This section reports the volume per atom, band gap and net spin moment per atom of 8 crystals that contain rubidium. The values were calculated with the unnamed plane-wave code, using r2SCAN. Unlike the other columns, the mean atomic mass is obtained directly from the composition.

```
crystal     structure  volume per atom (Å³)  band gap (eV)  net moment per atom (μB)  mean atomic mass (u)
Rb2OsBr6        Fm-3m                  32.1            0.0                     0.222                    93
RbErO2           R-3m                  16.8            2.8                     0.750                    71
Rb2MnS2          Ibam                  30.0            2.1                     1.000                    58
CsRbNi2Cl6      P-6m2                  26.0            2.3                     0.400                    55
Rb3CeF6         Fm-3m                  23.6            0.7                     0.100                    51
RbNiCl3      P6_3/mmc                  24.9            2.2                     0.400                    50
RbFeF4         P4/mmm                  16.1            2.4                     0.000                    36
RbK2Mn2F7      I4/mmm                  15.9            2.3                     0.833                    34
```

The smallest volume per atom was calculated for RbK2Mn2F7, 15.9 Å³, whereas Rb2OsBr6 reaches the largest volume per atom in the set, 32.1 Å³. In general, the mean atomic mass is higher where the volume per atom is larger. A counterexample is CsRbNi2Cl6, whose volume per atom (26.0 Å³) is larger than that of RbErO2 (16.8 Å³) but whose mean atomic mass (55 u) is lower than the value for RbErO2 (71 u). Separating the 3 crystals that contain fluorine from the others gives mean volumes per atom of 18.5 Å³ and 26.0 Å³, respectively.